Below are 6 point defects in crystals that contain sulfur. Their maximum gap near the Fermi level and maximum atomic spin moment were computed at the PW91 level with SIESTA 5.4.2. All crystal structures had been optimized with r2SCAN before the calculations.

| crystal | crystal structure | defect | max. gap near the Fermi level (eV) | max. spin moment of an atom (μB) |
|---|---|---|---|---|
| Ag10SbPS8 | Cm | Cu interstitial, cell of 41 atoms | 0.50 | 0.31 |
| KPH2SO3 | Cm | H vacancy, cell of 31 atoms | 4.63 | 0.51 |
| Mg3SeS2 | P3m1 | P-doped, cell of 24 atoms | 2.37 | 0.63 |
| Na3SbSeS3 | R3m | Mo-doped, cell of 32 atoms | 1.32 | 0.73 |
| CsCSN | Pnma | Al-doped, cell of 32 atoms | 1.98 | 0.80 |
| Rb2MnS2 | Ibam | Au-doped, cell of 30 atoms | 1.07 | 4.28 |

For the H vacancy in KPH2SO3 the maximum gap near the Fermi level is 4.63 eV, the largest value in the table. For the Cu interstitial in Ag10SbPS8 it is 0.50 eV, the smallest value. We look for a trend between the maximum gap near the Fermi level and the maximum atomic spin moment. This table shows none.